Consider the 13 crystals of space group P4mm in the table below, whose net spin moment per atom and density of states near the Fermi level have been obtained from PBEsol calculations run in the unnamed code.

```
crystal        net moment per atom (μB)  DOS within 0.2 eV of the Fermi level (states/eV per atom)
Mg2MnZnO4                          0.59                                                        0.1
Cd2Co3Ni3N2                        0.34                                                        0.7
MnFeNiPt                           1.83                                                        0.8
Fe2Co3Ni3                          1.48                                                        0.8
Co3Cu3Sb2                          0.31                                                        0.9
Mn2Ni3Ir3                          0.78                                                        0.9
FeCo3Ni3Ge                         0.93                                                        0.9
Co3Au3Sb2                          0.46                                                        1.0
Co3Ag3Sb2                          0.47                                                        1.0
Sc2V2SiGe                          0.10                                                        1.0
FeCo2Ni3                           1.27                                                        1.1
AlGaCo2Cu2Ru2                      0.42                                                        1.1
FeNi3Pd2                           0.89                                                        1.4
```

The net spin moment per atom is largest for MnFeNiPt, at 1.83 μB, and smallest for Sc2V2SiGe, at 0.10 μB. The density of states near the Fermi level does not follow the net spin moment per atom in any obvious way here. Among the crystals, 5 contain iron. Their mean net spin moment per atom is 1.28 μB, against 0.43 μB for the others. Along Co3Cu3Sb2 0.31 μB, Co3Ag3Sb2 0.47 μB, Co3Au3Sb2 0.46 μB, where only one element is exchanged for its neighbour in the same group, the net spin moment per atom changes direction along the way.